Density of states near the Fermi level and mean nearest-neighbour distance of films with (10-10) faces that contain tungsten

For 8 films with (10-10) faces that contain tungsten we have calculated the density of states near the Fermi level and mean nearest-neighbour distance with PBEsol, and the runs were done in GPAW. The results are tabulated below.

<table>
<tr><th>crystal</th><th>crystal structure</th><th>film</th><th>DOS within 0.2 eV of the Fermi level (states/eV per atom)</th><th>mean nearest-neighbour distance (Å)</th></tr>
<tr><td>V3WC2(10-10)</td><td>–</td><td>10 Å, W at the surface</td><td>0.59</td><td>2.0096</td></tr>
<tr><td>Ta4W2C3(10-10)</td><td>–</td><td>8 Å, W at the surface</td><td>0.62</td><td>2.1169</td></tr>
<tr><td>TaNbWP3(10-10)</td><td>–</td><td>10 Å, W at the surface</td><td>0.64</td><td>2.4584</td></tr>
<tr><td>WMoSi2(10-10)</td><td>P-3m1</td><td>8.1 Å</td><td>0.66</td><td>2.4556</td></tr>
<tr><td>W3Mo3Si2Ge4(10-10)</td><td>–</td><td>8 Å, Si at the surface</td><td>0.71</td><td>2.4918</td></tr>
<tr><td>WMoGe2(10-10)</td><td>–</td><td>8 Å, Ge at the surface</td><td>0.72</td><td>2.4997</td></tr>
<tr><td>W3Mo3Ge4P2(10-10)</td><td>–</td><td>8 Å, P at the surface</td><td>0.82</td><td>2.4786</td></tr>
<tr><td>NbW2(10-10)</td><td>P-3m1</td><td>7.8 Å</td><td>0.89</td><td>2.5893</td></tr>
</table>

The density of states near the Fermi level is highest for NbW2(10-10) (0.89 states/eV per atom) and lowest for V3WC2(10-10) (0.59 states/eV per atom). There is a general tendency in the table for a higher density of states near the Fermi level to go with a larger mean nearest-neighbour distance, although it does not hold for every pair. WMoSi2(10-10) goes against this: its density of states near the Fermi level is higher than that of TaNbWP3(10-10) (0.66 states/eV per atom against 0.64 states/eV per atom), yet its mean nearest-neighbour distance is smaller (2.4556 Å against 2.4584 Å).